This table covers 13 films with (0001) faces. It gives their work function and density of states near the Fermi level, calculated with PBEsol. The program was CP2K. Structures: relaxed first with PBE, a separate method.

```
crystal       crystal structure                     film  work function (eV)  DOS within 0.2 eV of the Fermi level (states/eV per atom)
PdPtRh(0001)                  –  14 Å, Pt at the surface               5.854                                                        2.0
Pd2Rh(0001)                   –  14 Å, Pd at the surface               5.172                                                        2.1
Ir2Ru(0001)           CdI2 type                   13.4 Å               5.609                                                        1.1
CuWSi(0001)                   –   9 Å, Cu at the surface               5.006                                                        0.7
VSi2(0001)               P6_422                   10.6 Å               4.405                                                        0.9
Zr(0001)                    hcp                   10.3 Å               4.438                                                        1.5
Al3Pt2(0001)              P-3m1                   15.7 Å               4.267                                                        0.2
WSiSn(0001)                   –   9 Å, Sn at the surface               3.821                                                        0.7
WSiAs(0001)                   –   9 Å, As at the surface               4.282                                                        0.6
TaCo3(0001)                R-3m                   16.7 Å               4.879                                                        1.3
TaSi2(0001)              P6_422                   11.0 Å               4.514                                                        0.7
Ni(0001)                    hcp                    4.1 Å               5.098                                                        1.9
NbCo3(0001)            P6_3/mmc                    6.2 Å               5.010                                                        1.9
```

Pd2Rh(0001) has the highest density of states near the Fermi level in the table, 2.1 states/eV per atom. Al3Pt2(0001) has the lowest density of states near the Fermi level, 0.2 states/eV per atom. The work function and the density of states near the Fermi level tend to rise together. A larger work function usually comes with a higher density of states near the Fermi level. Not every pair fits. For Ir2Ru(0001) the work function is 5.609 eV and the density of states near the Fermi level is 1.1 states/eV per atom. For NbCo3(0001) they are 5.010 eV and 1.9 states/eV per atom. The density of states near the Fermi level of Ir2Ru(0001) is lower, although its work function is larger. CuWSi(0001) is also an exception. Its work function is larger than that of Zr(0001), 5.006 eV against 4.438 eV. Yet its density of states near the Fermi level is lower: 0.7 states/eV per atom against 1.5 states/eV per atom. The mean density of states near the Fermi level is 0.7 states/eV per atom for the 5 crystals that contain silicon, and 1.5 states/eV per atom for the rest. Same work function, nearly: 5.006 eV for CuWSi(0001), 5.010 eV for NbCo3(0001). The density of states near the Fermi level, however, is 0.7 states/eV per atom and 1.9 states/eV per atom.